Calculated band gaps for crystals that contain chlorine

The table gives calculated band gaps for 16 crystals that contain chlorine. The calculations were done in GPAW at the r2SCAN level. The mean atomic mass in the table is not a calculated result, since it follows directly from the formula.

```
crystal                 structure  band gap (eV)  mean atomic mass (u)
V2Cl                         C222          0.000                  45.8
Cu2ICl                      P-4m2          1.150                  72.4
CsInCl2                      Cmcm          1.730                  79.7
Rb2LuTlCl6                 P4/mmm          0.702                  76.3
LuYCl6                      Fm-3m          4.616                  59.6
ZnSiCl6                        P3          2.216                  38.3
Li2ICl                     P4/mmm          5.280                  44.1
RbICl2                       R-3m          2.352                  70.8
Rb6Br5Cl                     C2/m          4.910                  79.0
Cs3TlSn2Cl12                P-4m2          3.141                  70.3
Cs3RbLi2In2Cl12               R3m          3.973                  57.7
Cs6S2ICl                    P-6m2          2.184                 102.4
RbKWCl6                     F-43m          0.000                  57.9
LaYCl6                        P-6          4.503                  55.1
CsSrCl3          cubic perovskite          5.759                  65.4
MgCdAsCl                     P3m1          0.000                  61.8
```

CsInCl2 and Rb6Br5Cl have nearly the same mean atomic mass (79.7 u and 79.0 u), but their band gaps are clearly different (1.730 eV and 4.910 eV). For these crystals, the band gap does not follow the mean atomic mass in any obvious way.